Calculated values of band gap, effective hole mass and effective electron mass for crystals of four elements

Listed below are the band gap, effective hole mass and effective electron mass of 8 crystals of four elements, each computed at the PBEsol level with VASP.

\begin{tabular}{lrrr}
\hline
crystal & band gap (eV) & hole mass (mₑ) & electron mass (mₑ) \\
\hline
Cs4GePb3Br12 (Im-3m) & 1.1 & 0.11 & 0.2 \\
MgZn2CdO4 (P1) & 0.7 & 0.51 & 0.2 \\
Li2BeSnS4 (I-4) & 2.5 & 0.64 & 0.4 \\
BaZrTi2O7 (Imma) & 2.5 & 0.69 & 0.8 \\
LaY3Al4O12 (Im-3m) & 2.9 & 0.77 & 0.5 \\
ScZn2InO5 (P6\_3/mmc) & 1.6 & 1.03 & 0.2 \\
ZrGe2SnO8 (Cmmm) & 1.8 & 1.54 & 0.3 \\
SrC2N2O2 (C2/c) & 5.1 & 1.96 & 0.6 \\
\hline
\end{tabular}

Crystals with a larger band gap generally had a larger effective electron mass, although the trend was not strict. An exception was LaY3Al4O12, whose band gap of 2.9 eV exceeded the 2.5 eV of BaZrTi2O7, while its effective electron mass of 0.5 mₑ was smaller than the 0.8 mₑ of BaZrTi2O7.